The following table contains calculated density and volume per atom for 17 crystals of two elements. The calculations were done with PBEsol+D3(BJ) in VASP 6.6.1. Note on the mean atomic mass: it follows from the formula and does not depend on the calculations.

```
crystal,structure,mean atomic mass (u),density (g/cm³),volume per atom (Å³)
HgTe,I-4m2,164.1,10.5,25.8
TaTe,CsCl type,154.3,13.8,18.6
PdPt,R-3m,150.8,17.5,14.3
FePt,P4/mmm,125.5,16.0,13.1
Ta2C,CdI2 type,124.6,15.5,13.3
PbS,CsCl type,119.6,9.1,21.9
CdSe,wurtzite,95.7,5.8,27.4
TaS2,CdI2 type,81.7,7.8,17.4
NaI,rock salt,74.9,4.1,30.6
CdS,zinc blende,72.2,5.0,24.1
HfO2,rutile,70.2,9.6,12.2
NbC,rock salt,52.5,8.1,10.8
CuO,P4_2/mmc,39.8,6.3,10.5
CuO,P4/nmm,39.8,6.0,10.9
VH,rock salt,26.0,6.0,7.2
MgB,CsCl type,17.6,2.6,11.4
LiF,rock salt,13.0,2.8,7.7
```

Crystals with a higher density tend to have a higher mean atomic mass as well, although the trend is not without exceptions. For NbC and CdSe, the trend is reversed: NbC has the higher density of the two (8.1 g/cm³ and 5.8 g/cm³), but the mean atomic mass of NbC (52.5 u) is lower than that of CdSe (95.7 u). Although the atoms of CdSe are heavier on average, it is the less dense of the two because they take up more room: 27.4 Å³ per atom against 10.8 Å³ for NbC. Another exception concerns CuO (P4_2/mmc) and NaI. Although the density of CuO (P4_2/mmc) is higher (6.3 g/cm³ compared with 4.1 g/cm³), its mean atomic mass (39.8 u) is lower than that of NaI (74.9 u). Even with heavier atoms, NaI is less dense than CuO (P4_2/mmc). The reason is the volume per atom, which is 30.6 Å³ for NaI and 10.5 Å³ for CuO (P4_2/mmc).